**Selenium-doped crystals compared by gap between filled and empty levels, substitution energy and change in volume per atom**

For 11 selenium-doped crystals, the gap between filled and empty levels, substitution energy and change in volume per atom were computed at the PBEsol level with the unnamed plane-wave code. The table gives the results.

| crystal | crystal structure | defect | gap between filled and empty levels (eV) | substitution energy (eV) | change in volume (%) |
|---|---|---|---|---|---|
| LiNbO3 | R-3 | Se-doped, cell of 40 atoms | 2.51 | 4.3 | 6.19 |
| ScVO4 | I4_1/amd | Se-doped, cell of 36 atoms | 1.70 | 4.7 | 4.11 |
| ZnO | wurtzite | Se-doped, cell of 36 atoms | 0.43 | 4.3 | 2.45 |
| CuCSN | R3m | Se-doped, cell of 32 atoms | 2.04 | 0.6 | 1.80 |
| MgGeAs2 | I-42d | Se-doped, cell of 32 atoms | 0.33 | 1.7 | 1.41 |
| Cu2AgPS4 | Pmn2_1 | Se-doped, cell of 32 atoms | 0.98 | 0.4 | 1.16 |
| Ag3AsS4 | Pmn2_1 | Se-doped, cell of 32 atoms | 0.18 | 0.2 | 0.79 |
| MgCd5S6 | P3m1 | Se-doped, cell of 36 atoms | 1.20 | 0.2 | 0.73 |
| ZnCd2Hg3Te3S3 | Cm | Se-doped, cell of 36 atoms | 0.00 | -0.1 | 0.71 |
| Ge | P4_32_12 | Se-doped, cell of 48 atoms | 0.00 | 0.6 | 0.63 |
| Sr3Si2Sb4 | C2/c | Se-doped, cell of 36 atoms | 0.00 | -1.2 | -1.44 |

Se-doped ScVO4 reaches the highest substitution energy in the table (4.7 eV), while Se-doped Sr3Si2Sb4 has the lowest (-1.2 eV). The table shows a tendency for the change in volume per atom to rise along with the substitution energy. An exception appears between Se-doped Ge (substitution energy 0.6 eV, change in volume per atom 0.63 %) and Se-doped Ag3AsS4 (substitution energy 0.2 eV, change in volume per atom 0.79 %). The substitution energy is higher for Se-doped Ge, but its change in volume per atom is smaller. Among the 3 crystals that contain oxygen, the substitution energy averages 4.4 eV. Outside this group the average is 0.3 eV. All defects are treated as neutral. Their energies refer to exchange of atoms with the pure elements.